Overview of the calculated volume per atom, density and Fermi velocity of crystals of two elements

For 6 crystals of two elements, the volume per atom, density and Fermi velocity were calculated with PBE+D3(BJ). The calculations were performed with GPAW 26.7.0, and the results are collected in the table.

| crystal | volume per atom (Å³) | density (g/cm³) | mean Fermi velocity (×10⁵ m/s) |
|---|---|---|---|
| WGe2 (I4/mmm) | 14.9 | 12.19 | 4.69 |
| Li3Au (Fm-3m) | 14.4 | 6.29 | 7.20 |
| PtAs2 (I4/mmm) | 17.4 | 10.97 | 6.95 |
| PtBi2 (I4/mmm) | 24.2 | 14.04 | 7.93 |
| PtSb2 (I4/mmm) | 21.7 | 11.18 | 7.55 |
| InSe (rock salt) | 24.8 | 6.50 | 8.59 |

The Fermi velocity ranges from 4.69 ×10⁵ m/s for WGe2 to 8.59 ×10⁵ m/s for InSe. The volumes per atom and Fermi velocities in the table are broadly correlated: crystals with a larger volume per atom mostly show a higher Fermi velocity. Counter to this tendency, the Fermi velocity of WGe2 (4.69 ×10⁵ m/s) is lower than that of Li3Au (7.20 ×10⁵ m/s), even though the volume per atom of WGe2 is larger (14.9 Å³ vs 14.4 Å³).